Calculations with MS2, performed in VASP, provide the density of states near the Fermi level, Fermi velocity and degree of spin polarisation near the Fermi level of the 7 crystals of three elements tabulated below. All calculations used structures that had previously been relaxed with PBE. The mean atomic mass is obtained from the formula of each compound and is therefore not an outcome of the calculations.

```
crystal	structure	DOS within 0.2 eV of the Fermi level (states/eV per atom)	mean atomic mass (u)	mean Fermi velocity (×10⁵ m/s)	degree of spin polarisation (%)
NbCrN2	P3m1	0.5	43	3.542	6.87
Mn2PbSb	P-6m2	0.4	110	6.082	2.27
Ni2AuIr	Pmmm	1.0	127	3.083	8.46
NaDyS2	R-3m	0.7	62	0.867	83.41
Co2BrN	P3m1	1.0	53	1.822	27.93
MnMoN2	P-6m2	0.5	45	1.681	53.29
AlCo2Ag	P-6m2	0.5	63	3.993	26.73
```

The highest degree of spin polarisation near the Fermi level in the table belongs to NaDyS2 (83.41 %), whereas the lowest degree of spin polarisation near the Fermi level is found for Mn2PbSb (2.27 %). Ordering the crystals by degree of spin polarisation near the Fermi level shows that the Fermi velocity mostly runs the other way. Those with a higher degree of spin polarisation near the Fermi level usually have a lower Fermi velocity. The trend does not hold for all pairs. The degree of spin polarisation near the Fermi level of AlCo2Ag is higher than that of NbCrN2 (26.73 % against 6.87 %), but its Fermi velocity is higher (3.993 ×10⁵ m/s against 3.542 ×10⁵ m/s).